Crystals that contain palladium: transverse speed of sound and elastic constant C44

The table lists the transverse speed of sound and elastic constant C44 of 8 crystals that contain palladium, calculated with LDA in GPAW 26.7.0. The mean atomic mass in the table is not a result of the calculations. It follows directly from the chemical formula.

| crystal | transverse speed of sound (km/s) | mean atomic mass (u) | C44 (GPa) |
|---|---|---|---|
| Ga2Pd (antifluorite) | 1.6 | 82.0 | 27.6 |
| LuPd3 (Cu3Au type) | 2.4 | 123.6 | 95.7 |
| Hg2Pd (P4/mmm) | 1.5 | 169.2 | 43.8 |
| Pd3Sn (Cu3Au type) | 2.4 | 109.5 | 85.7 |
| ScPd3 (Cu3Au type) | 2.7 | 91.1 | 104.0 |
| YPd3 (Cu3Au type) | 2.5 | 102.0 | 85.3 |
| LuPdSb (half-Heusler) | 2.3 | 134.4 | 59.4 |
| PdGe2 (fluorite) | 1.0 | 83.9 | 8.6 |

The elastic constant C44 is highest for ScPd3 and lowest for PdGe2. Crystals with a higher transverse speed of sound tend to have a higher elastic constant C44 as well. A departure from this pattern appears for YPd3 and LuPd3. The transverse speed of sound is higher for YPd3 (2.5 km/s) than for LuPd3 (2.4 km/s), yet the elastic constant C44 is lower for YPd3 (85.3 GPa) than for LuPd3 (95.7 GPa).